## Density and volume per atom for crystals that contain aluminium

The following values are calculated, not measured: density and volume per atom for 13 crystals that contain aluminium, obtained with r2SCAN in the unnamed plane-wave code. For clarity, the mean atomic mass is derived from the formula and is not a calculated result.

| crystal | structure | mean atomic mass (u) | density (g/cm³) | volume per atom (Å³) |
|---|---|---|---|---|
| NbAlMo2 | Heusler | 77.9 | 8.14 | 15.9 |
| Zn2AlCu5 | I4/mmm | 59.4 | 8.05 | 12.3 |
| TaAl6W | P4/mmm | 65.8 | 7.16 | 15.3 |
| AlGaAg2O4 | R-3m | 47.1 | 6.80 | 11.5 |
| LuZr2AlO7 | Imma | 45.1 | 6.24 | 12.0 |
| TiNbAlC | P6_3mc | 44.9 | 5.27 | 14.2 |
| AlIn2Sb3 | P3m1 | 103.7 | 5.19 | 33.2 |
| Ti6ZnAlC2 | P4/mmm | 40.4 | 4.66 | 14.4 |
| Ti6AlSiC4 | P-6m2 | 32.5 | 4.38 | 12.3 |
| Al3In | P-6m2 | 48.9 | 4.36 | 18.6 |
| Sc3Al3GaB5N12 | P31m | 21.2 | 3.72 | 9.5 |
| Al2PN | R-3m | 24.7 | 3.47 | 11.8 |
| Al2CO | P-6m2 | 20.5 | 3.26 | 10.4 |

On the whole, the mean atomic mass follows the volume per atom: where the volume per atom is larger, the mean atomic mass is usually higher too. Compare Ti6AlSiC4 with AlGaAg2O4. The volume per atom is 12.3 Å³ for Ti6AlSiC4 and 11.5 Å³ for AlGaAg2O4, so it is larger for Ti6AlSiC4, yet the mean atomic mass of Ti6AlSiC4, 32.5 u, is lower than the 47.1 u of AlGaAg2O4.